# Films with (11-20) faces: ionisation energy and electron affinity

Below are the ionisation energy and electron affinity of 11 films with (11-20) faces, all calculated in VASP at the HSE06 level. Structures: relaxed with PBE before these calculations.

```
crystal,crystal structure,film,ionisation energy (eV),electron affinity (eV)
BeSnAs2(11-20),R3m,6.0 Å,5.4,5.288
GaAlAs2(11-20),R3m,6.1 Å,5.6,4.687
ZnO(11-20),wurtzite,9.9 Å,7.2,4.414
NaBiTeSe(11-20),R3m,6.5 Å,5.1,3.887
B2PN(11-20),P3m1,7.2 Å,5.3,3.447
ZnBe3Te2S2(11-20),R3m,9.6 Å,5.9,3.293
CuAgCl2(11-20),P3m1,3.9 Å,6.2,3.253
Mg5Se2S3(11-20),R3m,8.2 Å,7.0,3.001
MgAl2N2(11-20),R-3m,6.1 Å,4.3,2.781
AlCuO2(11-20),P6_3/mmc,7.2 Å,5.7,2.743
SrCaTeS(11-20),R3m,11.0 Å,4.7,2.273
```

Here electron affinity and ionisation energy vary without a clear connection. The ionisation energy is highest for ZnO(11-20), at 7.2 eV, and lowest for MgAl2N2(11-20), at 4.3 eV. MgAl2N2(11-20) and AlCuO2(11-20) almost match in electron affinity (2.781 eV against 2.743 eV). Their ionisation energies, 4.3 eV and 5.7 eV, do not.